### Computed lattice parameter a and density for a set of crystals of space group I4/mmm that contain tungsten

Using VASP at the SCAN level, we have calculated the lattice parameter a and density of 6 crystals of space group I4/mmm that contain tungsten. The results are collected in the table below. Unlike the other columns, the mean atomic mass is determined by the formula and not by calculation.

| crystal | a (Å) | mean atomic mass (u) | density (g/cm³) |
|---|---|---|---|
| Pt2W | 3.325 | 191 | 21.23 |
| WSi2 | 3.196 | 80 | 10.01 |
| Nb2W2Mo | 3.194 | 130 | 13.15 |
| TaW2 | 3.172 | 183 | 18.90 |
| NbW2 | 3.184 | 154 | 15.68 |
| W2Mo | 3.141 | 155 | 16.56 |

Across the table, the lattice parameter a spans from 3.141 Å in W2Mo up to 3.325 Å in Pt2W. For the crystals listed, knowledge of the lattice parameter a gives little indication of the mean atomic mass. The lattice parameter a of WSi2 (3.196 Å) is very close to that of Nb2W2Mo (3.194 Å), whereas their mean atomic masses are distinctly different, at 80 u and 130 u respectively.